Listed below are the band gap and ionisation energy of 13 films that contain nitrogen. All values are calculated, with PBE as the method and CP2K 2026.2 as the program. The geometries were not relaxed in the present calculations. They had been relaxed earlier with PBEsol.

\begin{tabular}{lrrrr}
\hline
crystal & crystal structure & film & band gap (eV) & ionisation energy (eV) \\
\hline
LiMgN(001) & Pnma & 7.5 Å & 0.2 & 2.7 \\
Sc5InN6(100) & C2/m & 9.5 Å & 0.6 & 3.5 \\
ScAlN2(110) & P4/mmm & 4.3 Å & 1.1 & 3.5 \\
YAlN2(11-20) & P3m1 & 3.4 Å & 1.8 & 3.7 \\
YSc4N5(100) & C2/m & 9.3 Å & 0.6 & 3.8 \\
Sc3AlInN5(110) & I4mm & 8.9 Å & 0.9 & 3.9 \\
ScInN2(100) & C2/m & 13.7 Å & 1.5 & 4.2 \\
Sc2AlGa3N6(10-10) & P31m & 9.9 Å & 2.0 & 4.2 \\
ScAl2InN4(11-20) & P3m1 & 8.3 Å & 1.5 & 4.8 \\
ScInPN(11-20) & R3m & 7.5 Å & 1.3 & 5.0 \\
MgSiN2(11-20) & P3m1 & 6.2 Å & 1.9 & 5.1 \\
AlBN2(100) & Pmn2\_1 & 4.2 Å & 2.3 & 5.3 \\
Al2Ga3P4N(11-20) & R3m & 7.5 Å & 1.5 & 5.6 \\
\hline
\end{tabular}

In general, the higher the ionisation energy, the larger the band gap, with some exceptions. One departure from the trend concerns ScInPN(11-20) and YAlN2(11-20). With an ionisation energy of 5.0 eV, ScInPN(11-20) lies above YAlN2(11-20) at 3.7 eV, but its band gap, 1.3 eV, is smaller than that of YAlN2(11-20), 1.8 eV.